Values of density of states near the Fermi level and outward shift of the neighbours for 9 point defects in crystals that contain ruthenium are given below. They were computed with CP2K using PBE.

```
crystal,crystal structure,defect,DOS within 0.4 eV of the Fermi level (states/eV per atom),mean outward shift of neighbours (Å)
GaRu3,P6_3/mmc,"Ga-on-Ru antisite, cell of 24 atoms",1.318,0.01
Ru,fcc,"Ru vacancy, cell of 26 atoms",1.119,0.03
PtRu3,Cu3Au type,"Ru-on-Pt antisite, cell of 32 atoms",1.106,-0.02
SrCaRu2O6,Amm2,"O vacancy (site 4 of 4), cell of 29 atoms",0.712,-0.04
LaAlRu,Imma,"Ru vacancy, +2.25% biaxial strain in the (001) plane, cell of 23 atoms",0.695,0.07
NiRuGe4,R-3m,"Ru-on-Ni antisite, cell of 24 atoms",0.525,0.05
Al2CoRu,Heusler,"Al-on-Co antisite, cell of 32 atoms",0.337,0.11
Al4CuIrRu2,Pmmm,"Al-on-Ir antisite, cell of 32 atoms",0.321,0.09
PdRuSi4,R-3m,"Pd-on-Ru antisite, cell of 24 atoms",0.279,0.05
```

Outward shift of the neighbours: maximum 0.11 Å for the Al-on-Co antisite in Al2CoRu, minimum −0.04 Å for the O vacancy in SrCaRu2O6. In most cases, the higher the density of states near the Fermi level, the smaller the outward shift of the neighbours. The Ga-on-Ru antisite in GaRu3 departs from the tendency relative to the O vacancy in SrCaRu2O6: density of states near the Fermi level 1.318 states/eV per atom against 0.712 states/eV per atom, outward shift of the neighbours 0.01 Å against −0.04 Å. Its outward shift of the neighbours is thus larger although its density of states near the Fermi level is higher.